### Calculated volume per atom and density for elemental crystals

Using VASP 6.6.1 at the r2SCAN level, we computed the volume per atom and density of 15 elemental crystals. The table collects these results.

| crystal | volume per atom (Å³) | density (g/cm³) |
|---|---|---|
| Mo (hcp) | 16.0 | 10.0 |
| In (Fmmm) | 27.6 | 6.9 |
| In (I4_1/amd) | 27.5 | 6.9 |
| I (Pm-3m) | 41.0 | 5.1 |
| Be (bcc) | 7.8 | 1.9 |
| Y (I4/mmm) | 33.0 | 4.5 |
| Al (Pm-3n) | 16.2 | 2.8 |
| Gd (bcc) | 33.6 | 7.8 |
| Tl (Pm-3n) | 30.4 | 11.2 |
| Gd (hcp) | 33.9 | 7.7 |
| Sb (hcp) | 27.0 | 7.5 |
| Pb (hcp) | 30.9 | 11.1 |
| Ba (hcp) | 66.1 | 3.5 |
| Y (P6/mmm) | 33.1 | 4.5 |
| Cs (C2/m) | 123.7 | 1.8 |

Of the crystals in the table, Cs has the largest volume per atom, 123.7 Å³, and Be has the smallest, 7.8 Å³. For these crystals, the volume per atom and the density appear to vary independently of each other. Density is the mean atomic mass divided by the volume per atom. With the mass in u and the volume in Å³, multiplying by 1.6605 gives the density in g/cm³. Although Mo and Al agree closely in volume per atom (16.0 Å³ and 16.2 Å³), the density of Mo is 10.0 g/cm³ and that of Al is 2.8 g/cm³.